### Calculation results for films that contain zirconium, density of states near the Fermi level and work function

This table holds calculated density of states near the Fermi level and work function for 13 films that contain zirconium. The method was optB86b-vdW, run in VASP 6.6.1. All structures had first been relaxed with PBEsol.

| crystal | crystal structure | film | DOS within 0.2 eV of the Fermi level (states/eV per atom) | work function (eV) |
|---|---|---|---|---|
| ZrGeSb(101) | P4/nmm | 13.8 Å | 0.4 | 4.7 |
| Zr2HfN3(001) | Immm | 19.3 Å | 0.4 | 3.2 |
| Zr2SiC(010) | Pmc2_1 | 15.1 Å | 0.4 | 4.1 |
| ZrPtSi2(010) | Pmn2_1 | 11.5 Å | 0.5 | 3.9 |
| ZrTiSi2Ge2(100) | C2 | 10.9 Å | 0.5 | 4.2 |
| ZrCuSiAs(100) | P4/nmm | 7.3 Å | 0.5 | 4.7 |
| ZrTiSi2(100) | P2_1/m | 15.4 Å | 0.5 | 3.7 |
| ZrNiSi2(100) | Pmn2_1 | 5.8 Å | 0.6 | 4.3 |
| Zr4CN(010) | Cmmm | 7.7 Å | 0.8 | 3.4 |
| ZrCo2Si2(100) | I4/mmm | 3.7 Å | 0.9 | 4.8 |
| ZrTiCu(001) | – | 11 Å, Ti at the surface | 1.0 | 4.0 |
| Zr2Cu(001) | – | 11 Å, Zr at the surface | 1.6 | 4.2 |
| ZrTi(10-10) | P-3m1 | 5.3 Å | 1.6 | 4.0 |

No clear trend links the work function to the density of states near the Fermi level in these crystals. The work function ranges from 3.2 eV for Zr2HfN3(001) to 4.8 eV for ZrCo2Si2(100).